Computed electron affinity, ionisation energy and band gap of films with (110) faces

This table collects calculated electron affinity, ionisation energy and band gap for 10 films with (110) faces. The method throughout is rSCAN, and the program is GPAW 26.7.0. All structures were first relaxed with PBEsol. Only then were the listed properties calculated, with a different method.

<table>
<tr><th>crystal</th><th>crystal structure</th><th>film</th><th>electron affinity (eV)</th><th>ionisation energy (eV)</th><th>band gap (eV)</th></tr>
<tr><td>GaP(110)</td><td>zinc blende</td><td>13.5 Å</td><td>4.4</td><td>5.641</td><td>1.2</td></tr>
<tr><td>AlP(110)</td><td>zinc blende</td><td>9.7 Å</td><td>4.8</td><td>6.050</td><td>1.3</td></tr>
<tr><td>GaCuSe2(110)</td><td>I-42d</td><td>7.9 Å</td><td>4.0</td><td>5.373</td><td>1.4</td></tr>
<tr><td>SiGe(110)</td><td>zinc blende</td><td>17.6 Å, H-capped</td><td>3.6</td><td>4.606</td><td>1.0</td></tr>
<tr><td>ZnSnAs2(110)</td><td>I-42d</td><td>6.2 Å</td><td>5.0</td><td>5.143</td><td>0.1</td></tr>
<tr><td>Ge(110)</td><td>diamond</td><td>6.0 Å, H-capped</td><td>3.4</td><td>4.798</td><td>1.4</td></tr>
<tr><td>LiCl(110)</td><td>rock salt</td><td>16.1 Å</td><td>1.2</td><td>7.057</td><td>5.8</td></tr>
<tr><td>Na2Te(110)</td><td>antifluorite</td><td>10.2 Å</td><td>2.4</td><td>4.929</td><td>2.6</td></tr>
<tr><td>LiH(110)</td><td>rock salt</td><td>9.8 Å</td><td>1.1</td><td>4.486</td><td>3.4</td></tr>
<tr><td>CdTe(110)</td><td>zinc blende</td><td>11.4 Å</td><td>3.8</td><td>5.542</td><td>1.7</td></tr>
</table>

The band gap ranges from 0.1 eV for ZnSnAs2(110) to 5.8 eV for LiCl(110). The electron affinity and the band gap tend to run in opposite directions here. Where the electron affinity is larger, the band gap is mostly smaller. One exception is AlP(110). Its electron affinity is larger than that of SiGe(110) (4.8 eV against 3.6 eV), yet its band gap is larger (1.3 eV against 1.0 eV).